**Results for point defects in crystals that contain palladium: density of states near the Fermi level and maximum shift of a host atom**

Below are the calculated density of states near the Fermi level and maximum shift of a host atom of 11 point defects in crystals that contain palladium. The calculations used PBE as implemented in the unnamed plane-wave code.

| crystal | crystal structure | defect | DOS within 0.4 eV of the Fermi level (states/eV per atom) | max. shift of a host atom (Å) |
|---|---|---|---|---|
| FePd | R-3m | Pd vacancy, cell of 31 atoms | 1.0 | 0.056 |
| Fe5CoNi2Pd2 | P2/m | Fe-on-Ni antisite, cell of 30 atoms | 0.9 | 0.044 |
| CoPdO2 | R-3m | Co vacancy, cell of 27 atoms | 0.5 | 0.117 |
| Cd2PdPt | C2/m | Cd vacancy, cell of 35 atoms | 0.5 | 0.154 |
| LaPd2Ge2 | I4/mmm | La-on-Pd antisite, cell of 25 atoms | 0.5 | 0.315 |
| TiCoPd3Si10 | R3m | Si vacancy (site 5 of 10), cell of 44 atoms | 0.4 | 0.197 |
| Li3Al2Pd3 | Pmm2 | Li-on-Al antisite (site 2 of 2), cell of 32 atoms | 0.4 | 0.268 |
| PdPtSi | P-62m | Si vacancy (next to 6 Pd and 3 Pt), cell of 26 atoms | 0.4 | 0.154 |
| Au3Pd | Cu3Au type | Au interstitial, cell of 33 atoms | 0.4 | 0.499 |
| Ni3PdSi4 | P2_1/m | O interstitial, cell of 33 atoms | 0.3 | 0.589 |
| Ni3Pd2Pt3Si4 | Pm | Pd vacancy (12-fold site), cell of 23 atoms | 0.2 | 0.223 |

In most pairs of crystals, the one with the higher density of states near the Fermi level has the smaller maximum shift of a host atom. The tendency does not hold for the La-on-Pd antisite in LaPd2Ge2 and the Si vacancy in PdPtSi. Although the density of states near the Fermi level of the La-on-Pd antisite in LaPd2Ge2 is higher (0.5 states/eV per atom compared with 0.4 states/eV per atom), its maximum shift of a host atom of 0.315 Å is larger than the 0.154 Å of the Si vacancy in PdPtSi. Among the 3 crystals that contain cobalt, the maximum shift of a host atom averages 0.119 Å. For the remaining crystals, the average is 0.282 Å.